# Data memo: volume per atom and formation energy of crystals that contain aluminium

Scope: 10 crystals that contain aluminium. Quantities: volume per atom and formation energy. Method: PBE, run in the unnamed plane-wave code.

```
crystal         structure  volume per atom (Å³)  formation energy (eV/atom)
La2LuAl3O9          P-3m1                 10.75                      −3.186
Mn4Al4Co3NiSi4      P-43m                 11.25                      −0.433
Al3InN4              P3m1                 11.91                      −0.906
Al2Ni3Cu3            R-3m                 11.96                      −0.285
Al2Ni3Cu            P-6m2                 11.97                      −0.402
AlBAsN               P3m1                 12.59                      −0.535
Al4CoCu2Ir           Cmm2                 13.12                      −0.523
Al2In6PN7              Cm                 15.72                      −0.104
Al4SnC2               R3m                 15.72                       0.077
Al4Ag3               Amm2                 17.35                       0.014
```

Crystals with a larger volume per atom mostly have a higher formation energy as well. One exception is Al4CoCu2Ir against Al2Ni3Cu3: Al4CoCu2Ir has the larger volume per atom (13.12 Å³ against 11.96 Å³), yet its formation energy is lower (−0.523 eV/atom against −0.285 eV/atom). As a rule, PBE volumes are slightly larger than measured, so the densities are slightly low.